The table lists lattice parameter c, elastic constant C12, longitudinal speed of sound and elastic constant C11 for 15 crystals with the hcp structure, calculated with PET-OMAD-S in UPET.

| crystal | c (Å) | C12 (GPa) | longitudinal speed of sound (km/s) | C11 (GPa) |
|---|---|---|---|---|
| Sr | 6.85 | 11 | 2.67 | 20.05 |
| Na | 6.06 | 8 | 3.34 | 11.84 |
| Y | 5.58 | 20 | 3.71 | 64.48 |
| Lu | 5.45 | 32 | 2.79 | 88.35 |
| Mg | 5.15 | 25 | 5.85 | 62.88 |
| Zr | 5.11 | 66 | 4.32 | 122.01 |
| Sc | 5.08 | 31 | 5.10 | 81.87 |
| Hf | 4.99 | 63 | 3.37 | 154.16 |
| Ag | 4.72 | 89 | 3.97 | 173.90 |
| Al | 4.71 | 61 | 6.16 | 119.73 |
| Ti | 4.58 | 79 | 6.02 | 174.59 |
| Rh | 4.34 | 165 | 6.14 | 513.69 |
| Os | 4.31 | 233 | 5.55 | 709.75 |
| Ru | 4.24 | 177 | 6.79 | 583.16 |
| Be | 3.55 | 39 | 12.47 | 280.27 |

Among these crystals, Be has the highest longitudinal speed of sound, 12.47 km/s, and Sr has the lowest, 2.67 km/s. In most pairs of crystals, the one with the larger lattice parameter c has the lower longitudinal speed of sound. A departure from this pattern is seen for Mg and Ag. Their lattice parameters c are 5.15 Å and 4.72 Å, so Mg has the larger lattice parameter c, but the longitudinal speeds of sound are 5.85 km/s and 3.97 km/s, so the longitudinal speed of sound of Mg is higher. Here, too, the tendency does not hold. For Al, the lattice parameter c is larger than for Os (4.71 Å and 4.31 Å), whereas the longitudinal speed of sound is higher (6.16 km/s and 5.55 km/s).